# Calculated maximum atomic spin moment, substitution energy and distance to the site's neighbours of point defects in crystals that contain iron

VASP calculations with LDA provided the maximum atomic spin moment, substitution energy and distance to the site's neighbours of the 6 point defects in crystals that contain iron in the table.

```
crystal	crystal structure	defect	max. spin moment of an atom (μB)	substitution energy (eV)	mean distance to neighbours (Å)
GeFe2O4	spinel	Al-doped, cell of 28 atoms	3.596	-3.618	1.77
FeCoC2O6	R-3	Cr-doped, cell of 40 atoms	3.553	-1.605	1.98
FeH2SO5	C2/c	N-doped, cell of 36 atoms	3.574	2.361	1.04
Fe2SiO4	spinel	B-doped, cell of 28 atoms	3.572	1.440	1.49
CrAl2Fe	P4/mmm	Mo-doped, cell of 32 atoms	2.184	-0.066	2.77
Fe7Co	Im-3m	Cu-doped, cell of 32 atoms	2.186	0.581	2.41
```

The distance to the site's neighbours is largest for Mo-doped CrAl2Fe, at 2.77 Å, and smallest for N-doped FeH2SO5, at 1.04 Å. Crystals with a larger distance to the site's neighbours generally have a smaller maximum atomic spin moment. Al-doped GeFe2O4 and N-doped FeH2SO5 are one exception. Al-doped GeFe2O4 has the larger distance to the site's neighbours of the two, 1.77 Å compared with 1.04 Å, while its maximum atomic spin moment, 3.596 μB, is larger than that of N-doped FeH2SO5, 3.574 μB.

Only neutral defects are treated, and the energies assume that atoms are exchanged with the pure elements.